The table lists the minimum direct gap and electronic permittivity of 7 crystals of space group Amm2, which we calculate with PBE in Quantum ESPRESSO. We take the crystal structures as relaxed with PBEsol and do not relax them again.

\begin{tabular}{lrr}
\hline
crystal & minimum direct gap (eV) & electronic relative permittivity \\
\hline
PbTiO3 & 2.3 & 7.4 \\
SrTiO3 & 2.3 & 6.1 \\
BaSrTi2O6 & 2.3 & 6.1 \\
BaTiO3 & 2.5 & 5.9 \\
CaTiO3 & 2.9 & 5.6 \\
KNbO3 & 2.8 & 5.5 \\
RbNbO3 & 3.0 & 5.3 \\
\hline
\end{tabular}

The largest value of the electronic permittivity belongs to PbTiO3 (7.4) and the smallest to RbNbO3 (5.3). In most cases a higher electronic permittivity comes with a smaller minimum direct gap. CaTiO3 departs from this tendency. Its electronic permittivity is higher than that of KNbO3 (5.6 against 5.5), but its minimum direct gap is larger (2.9 eV against 2.8 eV). Going down the group in the series CaTiO3 5.6, SrTiO3 6.1, BaTiO3 5.9, we see no steady trend in the electronic permittivity.